### Calculated density of states at the Fermi level and volume per atom of crystals that contain mercury

Calculations with PBEsol in GPAW provided the density of states at the Fermi level and volume per atom for the 10 crystals that contain mercury in the following table.

| crystal | structure | DOS at the Fermi level (states/eV per atom) | volume per atom (Å³) |
|---|---|---|---|
| HgPb2H6 | I4/mmm | 0.20 | 12.009 |
| Ti3Hg | Cu3Au type | 1.15 | 17.005 |
| MnHg | CsCl type | 1.13 | 17.142 |
| HgMo4Pb | C2/m | 0.68 | 17.246 |
| Ta2HgMo | Heusler | 0.32 | 17.503 |
| Tl2HgBiF6 | Fm-3m | 0.27 | 20.503 |
| K2HgBiF6 | Fm-3m | 0.31 | 21.024 |
| Rb2HgBiF6 | Fm-3m | 0.32 | 21.333 |
| Cs2HgBiF6 | Fm-3m | 0.35 | 21.907 |
| Hg6As3P | R-3m | 0.47 | 25.799 |

In this set of crystals, the volume per atom does not follow the density of states at the Fermi level in any clear way. Averaged over the 4 crystals that contain fluorine, the density of states at the Fermi level is 0.31 states/eV per atom, compared with 0.66 states/eV per atom for the rest. Down one group of the periodic table, with all else unchanged, the density of states at the Fermi level increases at every step: K2HgBiF6 0.31 states/eV per atom, Rb2HgBiF6 0.32 states/eV per atom, Cs2HgBiF6 0.35 states/eV per atom.